The following table holds the ionisation energy, electron affinity and band gap of 8 films with (11-20) faces. Each value was obtained from an r2SCAN+rVV10 calculation in the unnamed plane-wave code.

| crystal | crystal structure | film | ionisation energy (eV) | electron affinity (eV) | band gap (eV) |
|---|---|---|---|---|---|
| Si2Ge(11-20) | P3m1 | 7.8 Å, H-capped | 4.8 | 3.3 | 1.42 |
| MgZnO2(11-20) | R3m | 8.1 Å | 5.6 | 3.3 | 2.26 |
| CdPbSeS(11-20) | R3m | 8.3 Å | 5.5 | 3.5 | 2.00 |
| SnPb2Se3(11-20) | P-3m1 | 8.5 Å | 4.5 | 3.5 | 1.03 |
| MgZn3O4(11-20) | P3m1 | 4.9 Å | 5.9 | 3.7 | 2.26 |
| Lu2Tl5Bi3Te10(11-20) | – | 11 Å, Lu at the surface | 4.6 | 4.0 | 0.65 |
| LiNbO3(11-20) | R3c | 7.7 Å | 7.5 | 4.2 | 3.31 |
| NaBiO3(11-20) | R-3 | 5.6 Å | 6.9 | 5.4 | 1.45 |

The band gap and the ionisation energy mostly rise together in this table. The tendency does not hold for MgZnO2(11-20) and NaBiO3(11-20). Although the band gap is larger for MgZnO2(11-20), at 2.26 eV compared with 1.45 eV, its ionisation energy of 5.6 eV is lower than the 6.9 eV of NaBiO3(11-20).